# Crystals of space group C2/m, computed formation energies

Calculations with PBEsol in Quantum ESPRESSO 7.5 gave formation energies for 10 crystals of space group C2/m. The results are listed below. Unlike the other values, the mean atomic mass is fixed by the formula.

| crystal | mean atomic mass (u) | formation energy (eV/atom) |
|---|---|---|
| Ti2VCN2 | 31 | −1.43 |
| TiTa2Al9 | 54 | −0.36 |
| InCu3Rh2O6 | 51 | −0.83 |
| NbVC2 | 42 | −0.55 |
| WMoB8 | 37 | −0.18 |
| Ti5Cr2N7 | 32 | −1.56 |
| Zn5Ni4Pt | 76 | −0.32 |
| Ti2Nb3N5 | 44 | −1.52 |
| LiVPO5 | 21 | −2.34 |
| Co2Cu | 60 | 0.11 |

The formation energy is highest for Co2Cu (0.11 eV/atom) and lowest for LiVPO5 (−2.34 eV/atom). Where the formation energy is higher, the mean atomic mass is mostly higher too.

Compare WMoB8 and InCu3Rh2O6. For WMoB8, the formation energy is −0.18 eV/atom, for InCu3Rh2O6 it is −0.83 eV/atom. So the formation energy of WMoB8 is higher. But the mean atomic mass of WMoB8, 37 u, is lower than that of InCu3Rh2O6, 51 u. The crystals that contain nitrogen number 3. Their formation energy is −1.50 eV/atom on average, against −0.64 eV/atom for the others.